## Crystals of space group P-3m1: mean nearest-neighbour distance and density

We calculated the mean nearest-neighbour distance and density of 10 crystals of space group P-3m1. The method was PBEsol, and the program was GPAW. The mean atomic mass in the table comes from the formula alone. No calculation was needed for it.

| crystal | mean atomic mass (u) | mean nearest-neighbour distance (Å) | density (g/cm³) |
|---|---|---|---|
| LiAuSn2 | 110.3 | 2.73 | 8.345 |
| Lu2SO2 | 82.8 | 2.32 | 9.107 |
| Ba2SnS3 | 81.6 | 3.06 | 4.619 |
| Li2CdAg3 | 75.0 | 2.70 | 7.664 |
| Sr3TeO2 | 70.4 | 2.74 | 5.275 |
| Zr7WN8 | 58.4 | 2.26 | 8.190 |
| TiMo3N4 | 49.0 | 2.14 | 8.378 |
| YAl2SiGe | 48.7 | 2.59 | 4.041 |
| Ti2NbVCr2N6 | 35.6 | 2.07 | 6.485 |
| TiCrAlC | 34.7 | 2.18 | 4.740 |

- The mean nearest-neighbour distance of Ba2SnS3 is the largest in this set, at 3.06 Å. At the other end, Ti2NbVCr2N6 has a mean nearest-neighbour distance of 2.07 Å.
- The mean atomic mass generally increases with the mean nearest-neighbour distance. This holds for most, though not necessarily all, of the crystals.
- The trend does not hold for Sr3TeO2 and Lu2SO2. Sr3TeO2 has a larger mean nearest-neighbour distance than Lu2SO2 (2.74 Å and 2.32 Å). Its mean atomic mass of 70.4 u is still lower than the 82.8 u of Lu2SO2.
- LiAuSn2 and Sr3TeO2 are almost equal in mean nearest-neighbour distance. They are far apart in mean atomic mass: 110.3 u against 70.4 u. Their values of mean nearest-neighbour distance are 2.73 Å and 2.74 Å.

The calculations do not establish that each crystal can be made. Some of the crystals exist only on paper.